## Density and volume per atom for a set of crystals that contain sulfur

We calculated the density and volume per atom for 11 crystals that contain sulfur and collected the results in the table below. The method was RPBE+D4, and the program was the unnamed code. Note for beginners: the mean atomic mass was obtained from the chemical formula alone, not from the calculations.

| crystal | density (g/cm³) | mean atomic mass (u) | volume per atom (Å³) |
|---|---|---|---|
| WS (CsCl type) | 13.69 | 107.95 | 13.1 |
| HgS (rock salt) | 9.42 | 116.33 | 20.5 |
| HgS (zinc blende) | 7.46 | 116.33 | 25.9 |
| ZrS (rock salt) | 5.90 | 61.64 | 17.3 |
| MnS (zinc blende) | 4.95 | 43.50 | 14.6 |
| CdS (zinc blende) | 4.79 | 72.23 | 25.1 |
| CdS (wurtzite) | 4.78 | 72.23 | 25.1 |
| BaS (rock salt) | 4.27 | 84.70 | 32.9 |
| ZnS (zinc blende) | 4.20 | 48.72 | 19.3 |
| ZnS (P6_3mc) | 4.20 | 48.72 | 19.3 |
| ZnS (wurtzite) | 4.19 | 48.72 | 19.3 |

The highest density in the table belonged to WS, with 13.69 g/cm³, and the lowest to ZnS (wurtzite), with 4.19 g/cm³. When we sorted the crystals by mean atomic mass, the density mostly rose along with it: where the mean atomic mass was higher, the density was usually higher too. The trend did not hold for every pair. BaS had the higher mean atomic mass (84.70 u against 61.64 u), yet its density (4.27 g/cm³) was lower than that of ZrS (5.90 g/cm³). Although the atoms of BaS were heavier, it was the less dense of the two. The reason was that they took up more room: 32.9 Å³ per atom against 17.3 Å³ for ZrS. Density is the mean atomic mass divided by the volume per atom, so the larger volume more than made up for the extra mass. The density increased steadily along the series ZnS (zinc blende) 4.20 g/cm³, CdS (zinc blende) 4.79 g/cm³, HgS (zinc blende) 7.46 g/cm³, where one element went down its group of the periodic table. Averaged over the 3 crystals that contain zinc, the density was 4.20 g/cm³. Averaged over the others, it was 6.91 g/cm³.